Crystals of space group I4mm, calculated densities of states near the Fermi level

The table holds densities of states near the Fermi level for 8 crystals of space group I4mm. The values come from PBEsol calculations run in FLEUR. The crystal structures were relaxed beforehand with PBE. No calculation lies behind the mean atomic mass. The formula fixes it. Some of these crystals exist only on paper. Calculations of this kind cannot tell which ones can be made.

```
crystal,DOS within 0.2 eV of the Fermi level (states/eV per atom),mean atomic mass (u)
NbCrWSi6,0.24,55.25
CoPtRuSi6,0.40,58.18
NaLaIrO4,0.52,59.73
KLaIrO4,0.54,62.03
RbLaIrO4,0.58,68.66
CsLaIrO4,0.67,75.43
Al3IrW,0.70,91.40
TbRhSi3,1.51,69.22
```

Of all entries, TbRhSi3 has the highest density of states near the Fermi level, at 1.51 states/eV per atom, and NbCrWSi6 the lowest, at 0.24 states/eV per atom. Where the mean atomic mass is higher, the density of states near the Fermi level is mostly higher too. CsLaIrO4 goes against this: its mean atomic mass is higher than that of TbRhSi3 (75.43 u against 69.22 u), yet its density of states near the Fermi level is lower (0.67 states/eV per atom against 1.51 states/eV per atom). Nearly equal mean atomic mass does not mean nearly equal density of states near the Fermi level. For RbLaIrO4 and TbRhSi3 the mean atomic mass is 68.66 u and 69.22 u, the density of states near the Fermi level 0.58 states/eV per atom and 1.51 states/eV per atom.